### A table of formation energy and volume per atom for crystals that contain silver

Using UPET with PET-OMAD-S, we calculated the formation energy and volume per atom of 19 crystals that contain silver. The results are tabulated here.

<table>
<tr><th>crystal</th><th>formation energy (eV/atom)</th><th>volume per atom (Å³)</th></tr>
<tr><td>AgB3P3 (Pm)</td><td>0.2128</td><td>16.5</td></tr>
<tr><td>NbAg (Cmmm)</td><td>0.2177</td><td>16.9</td></tr>
<tr><td>Ti2CuAg (P4mm)</td><td>-0.1036</td><td>15.1</td></tr>
<tr><td>Cu3Ag3Sn2 (P4mm)</td><td>0.0682</td><td>16.3</td></tr>
<tr><td>Al3Ag (Cu3Au type)</td><td>0.0271</td><td>16.3</td></tr>
<tr><td>La3Zn2Ag (P-3m1)</td><td>-0.3425</td><td>25.6</td></tr>
<tr><td>Ag3AuPb3Sb (Pmm2)</td><td>0.0807</td><td>23.3</td></tr>
<tr><td>AgAuSn (R3m)</td><td>0.0469</td><td>19.7</td></tr>
<tr><td>LiTa2AgTe6 (C2/m)</td><td>-0.3545</td><td>24.8</td></tr>
<tr><td>CsKInAgCl6 (F-43m)</td><td>-1.3954</td><td>27.5</td></tr>
<tr><td>Ag8Au (I4/mmm)</td><td>-0.0167</td><td>16.6</td></tr>
<tr><td>TiZnCuAgS4 (I-4)</td><td>-0.7184</td><td>19.6</td></tr>
<tr><td>Ba2AgSb (Heusler)</td><td>-0.6737</td><td>34.4</td></tr>
<tr><td>Mg4TlAg3 (Im-3m)</td><td>-0.1683</td><td>18.9</td></tr>
<tr><td>AgAuHgSiSe4 (I-4)</td><td>-0.1670</td><td>25.0</td></tr>
<tr><td>Ag3AuBi3Sb (Pmm2)</td><td>0.0650</td><td>24.3</td></tr>
<tr><td>Li5AgTe3 (P-62m)</td><td>-0.6559</td><td>24.3</td></tr>
<tr><td>RbAg2I3 (Cmcm)</td><td>-0.7442</td><td>37.3</td></tr>
<tr><td>AlInAg2Te4 (I-4)</td><td>-0.2453</td><td>31.6</td></tr>
</table>

Where the formation energy is higher, the volume per atom is usually smaller. Compared with Ti2CuAg, Ag3AuPb3Sb has a higher formation energy (0.0807 eV/atom versus -0.1036 eV/atom) and yet a larger volume per atom (23.3 Å³ versus 15.1 Å³).

We find the smallest volume per atom for Ti2CuAg, 15.1 Å³, and the largest for RbAg2I3, 37.3 Å³. The 3 crystals that contain copper have a mean volume per atom of 17.0 Å³, the others 23.9 Å³.